For 10 crystals of space group I4/mcm that contain oxygen, the formation energy and lattice parameter a were determined by calculation. The method was HSE06 and the code was VASP. The column for mean atomic mass is taken from the formula and is not a result of the calculations.

| crystal | mean atomic mass (u) | formation energy (eV/atom) | a (Å) |
|---|---|---|---|
| ZnSnO3 | 46 | -1.274 | 5.5259 |
| SnPbO3 | 75 | -1.401 | 5.7065 |
| CaSnO3 | 41 | -2.278 | 5.5639 |
| SrSnO3 | 51 | -2.310 | 5.6757 |
| ZrZnO3 | 41 | -2.354 | 5.6098 |
| CaTiO3 | 27 | -3.306 | 5.3617 |
| SrTiO3 | 37 | -3.321 | 5.5097 |
| CaZrO3 | 36 | -3.409 | 5.6573 |
| SrZrO3 | 45 | -3.460 | 5.7691 |
| SrHfO3 | 63 | -3.549 | 5.7305 |

The lattice parameter a is largest for SrZrO3, at 5.7691 Å, and smallest for CaTiO3, at 5.3617 Å. In broad terms, the lattice parameter a tends to be larger where the mean atomic mass is higher. One exception is ZnSnO3 relative to CaZrO3. The mean atomic mass is 46 u for ZnSnO3 and 36 u for CaZrO3, but the lattice parameter a of ZnSnO3, 5.5259 Å, is smaller than the 5.6573 Å of CaZrO3. No steady trend in the lattice parameter a is found for SrTiO3 5.5097 Å, SrZrO3 5.7691 Å, SrHfO3 5.7305 Å, whose members differ by one element from the same group.